## Crystals that contain copper: linear thermal expansion coefficient at 300 K, heat capacity at 300 K and mean nearest-neighbour distance

Here we compare 9 crystals that contain copper. For each one the table gives the linear thermal expansion coefficient at 300 K, heat capacity at 300 K and mean nearest-neighbour distance. The values come from PBEsol calculations in VASP.

```
crystal        structure  linear thermal expansion at 300 K (×10⁻⁶/K)  isobaric heat capacity at 300 K (J/(K·mol of atoms))  mean nearest-neighbour distance (Å)
AlCuRu      half-Heusler                                         9.57                                                 23.17                               2.4291
Cu4Br3Cl           P-43m                                         9.83                                                 24.22                               2.3416
Cu3Pt2             P-3m1                                         8.21                                                 24.51                               2.4612
AlIn2Cu3O6          C2/m                                         4.65                                                 19.55                               1.8957
Al2CuPt            P-6m2                                        14.05                                                 23.91                               2.5732
NiCu3              P-6m2                                        13.10                                                 24.19                               2.4909
Cu3Rh         Cu3Au type                                        11.84                                                 24.51                               2.5698
K2CuP               Cmcm                                        29.10                                                 24.60                               2.7624
Cu2HgSiSe4         I-42m                                         7.41                                                 23.52                               2.3789
```

As a rule, a larger mean nearest-neighbour distance comes with a larger linear thermal expansion coefficient at 300 K. The rule is a tendency, not a law. An exception is Cu3Pt2 against Cu4Br3Cl. Its mean nearest-neighbour distance is larger (2.4612 Å against 2.3416 Å), yet its linear thermal expansion coefficient at 300 K is smaller (8.21 ×10⁻⁶/K against 9.83 ×10⁻⁶/K). The linear thermal expansion coefficient at 300 K of K2CuP is 29.10 ×10⁻⁶/K. This is the largest value here. The smallest value belongs to AlIn2Cu3O6, at 4.65 ×10⁻⁶/K.